### Calculated electron affinity, band gap and ionisation energy of films that contain aluminium

We calculated the electron affinity, band gap and ionisation energy of 7 films that contain aluminium with HSEsol, using VASP 6.6.1, and the results are given below. Before these calculations, the crystal structures were relaxed with PBEsol.

| crystal | crystal structure | film | electron affinity (eV) | band gap (eV) | ionisation energy (eV) |
|---|---|---|---|---|---|
| Ga3AlN4(010) | Cm | 7.9 Å | 3.4 | 3.2 | 6.6 |
| Al4SbAs2P(11-20) | R3m | 4.1 Å | 3.6 | 2.5 | 6.1 |
| Al2CS(11-20) | R3m | 6.9 Å | 3.5 | 1.9 | 5.4 |
| Al3Ga2As3P2(100) | Imm2 | 7.9 Å | 4.1 | 1.7 | 5.8 |
| AlIn2Sb2As(11-20) | P3m1 | 8.9 Å | 3.8 | 1.5 | 5.3 |
| Al3SbAs2(010) | Imm2 | 18.6 Å | 4.2 | 1.1 | 5.3 |
| AlSb(110) | zinc blende | 10.9 Å | 4.3 | 1.1 | 5.3 |

For the crystals that contain antimony, 4 in all, the mean ionisation energy came to 5.5 eV. The others averaged 5.9 eV. On the whole, the band gap rose with the ionisation energy, though not in every case. A counterexample was Al3Ga2As3P2(100) compared with Al2CS(11-20). Its ionisation energy of 5.8 eV exceeded the 5.4 eV of Al2CS(11-20), but its band gap of 1.7 eV was smaller than the 1.9 eV of Al2CS(11-20).